### Computed density of states near the Fermi level and density for crystals of three elements

The values in this table come from LAK calculations in VASP 6.6.1 and cover the density of states near the Fermi level and density of 14 crystals of three elements. The mean atomic mass in the table follows from the formula and is not a calculated result.

```
crystal         structure  mean atomic mass (u)  DOS within 0.2 eV of the Fermi level (states/eV per atom)  density (g/cm³)
TiNbIr6             P-6m2                   162                                                      0.485           17.870
HfTaN2              P-6m2                    97                                                      0.516           13.934
NbAlW2            Heusler                   122                                                      0.924           12.220
TaAlRu2            P4/mmm                   103                                                      0.188           11.309
AlWMo                I4mm                   102                                                      0.731           10.698
RuMoN2           P6_3/mmc                    56                                                      0.860            9.059
VMoN2               P-6m2                    44                                                      0.565            7.563
NbAlCo2           Heusler                    59                                                      0.205            7.225
TiNiSb       half-Heusler                    76                                                      0.919            7.066
Ti2MoN3            I4/mmm                    39                                                      0.519            6.462
V6SiGe               Pm-3                    51                                                      1.277            6.234
TlHgBr3  cubic perovskite                   129                                                      0.135            6.022
ZrTi3C4              Cmmm                    35                                                      0.125            5.268
Li2CuGe             F-43m                    38                                                      0.250            4.699
```

TiNbIr6 has the highest density in the table, at 17.870 g/cm³, and Li2CuGe the lowest, at 4.699 g/cm³. Ranking the crystals by mean atomic mass and by density gives broadly similar orders, with a higher mean atomic mass usually meaning a higher density. TlHgBr3 departs from this tendency: its mean atomic mass is higher than that of RuMoN2 (129 u against 56 u), yet its density is lower (6.022 g/cm³ against 9.059 g/cm³). Although TlHgBr3 has the heavier atoms, it has the lower density. The reason is the volume per atom: 35.6 Å³ for TlHgBr3 against 10.3 Å³ for RuMoN2. The extra room more than offsets the extra mass. Averaged over the 3 crystals that contain niobium, the density is 12.438 g/cm³, compared with 8.029 g/cm³ for the rest.